This table covers 15 films with (100) faces. It shows density of states near the Fermi level and work function. Each value is an optB88-vdW result from CP2K. The geometry was not relaxed here. That step used r2SCAN beforehand.

| crystal | crystal structure | film | DOS within 0.2 eV of the Fermi level (states/eV per atom) | work function (eV) |
|---|---|---|---|---|
| TiTa2Si2(100) | P4/mbm | 9.9 Å | 0.8 | 4.49 |
| WSiGe(100) | I4mm | 4.9 Å | 0.5 | 4.83 |
| Nb2C(100) | Pnma | 10.9 Å | 0.7 | 3.49 |
| Nb2Mo3(100) | C2/m | 13.0 Å | 0.7 | 4.33 |
| RuB2(100) | Pmmn | 7.1 Å | 0.3 | 5.11 |
| Sr2AlPd2(100) | Fdd2 | 5.1 Å | 0.6 | 2.90 |
| W5Mo(100) | C2/m | 18.9 Å | 0.7 | 4.44 |
| PtRu(100) | Pmn2_1 | 8.2 Å | 1.5 | 5.23 |
| NiSi(100) | Pmmn | 8.8 Å | 0.4 | 4.86 |
| TaWN2(100) | Imm2 | 8.7 Å | 0.3 | 4.78 |
| NbWSi2Ge2(100) | C2/m | 8.1 Å | 0.6 | 4.43 |
| SrPd2Ge2(100) | I4/mmm | 8.7 Å | 0.6 | 3.96 |
| Nb8Au(100) | I4/mmm | 9.7 Å | 1.3 | 4.03 |
| SrCu2Sb2(100) | P4/nmm | 9.0 Å | 0.4 | 4.19 |
| Ta8Pt(100) | I4/mmm | 19.2 Å | 0.9 | 4.24 |

No clear link between density of states near the Fermi level and work function appears here. The 3 crystals that contain strontium have a mean work function of 3.68 eV. The others average 4.52 eV. Of all the crystals here, PtRu(100) has the largest work function. Its value is 5.23 eV. The smallest work function is that of Sr2AlPd2(100), 2.90 eV.